# Log entry, crystals of space group Pm that contain arsenic: band gap and lattice parameter b

Below are calculated band gap and lattice parameter b for 10 crystals of space group Pm that contain arsenic. The method throughout is r2SCAN+D3(BJ), and the code is VASP. The mean atomic mass is not a calculated result. It follows directly from the formula.

| crystal | band gap (eV) | mean atomic mass (u) | b (Å) |
|---|---|---|---|
| Al4Ga2Sb3As2P | 0.672 | 66.12 | 4.144 |
| Ga2In2AsP3 | 0.713 | 67.12 | 4.027 |
| Al4Ga2Sb3As3 | 0.805 | 69.79 | 4.171 |
| Sb3As5Se12 | 0.593 | 84.38 | 3.813 |
| Sb5As3Se12 | 0.760 | 89.06 | 3.880 |
| Ga2In2Sb3As | 0.000 | 101.16 | 4.388 |
| SbAs3Te4Se2 | 0.302 | 101.49 | 4.009 |
| W4As4IBr3 | 0.000 | 116.81 | 3.322 |
| W2As2IBr | 0.000 | 120.72 | 3.364 |
| W4As4I3Br | 0.000 | 124.64 | 3.397 |

If you sort by lattice parameter b, you will see the mean atomic mass fall as the lattice parameter b rises for most of the crystals, though not for every one. For Ga2In2Sb3As and Ga2In2AsP3 the rule breaks down. The lattice parameter b is 4.388 Å for Ga2In2Sb3As and 4.027 Å for Ga2In2AsP3, while the mean atomic mass is 101.16 u for Ga2In2Sb3As and 67.12 u for Ga2In2AsP3, so the mean atomic mass of Ga2In2Sb3As is higher. Keep in mind that these calculations say nothing about whether every one of these crystals can actually be made. Some exist only on paper.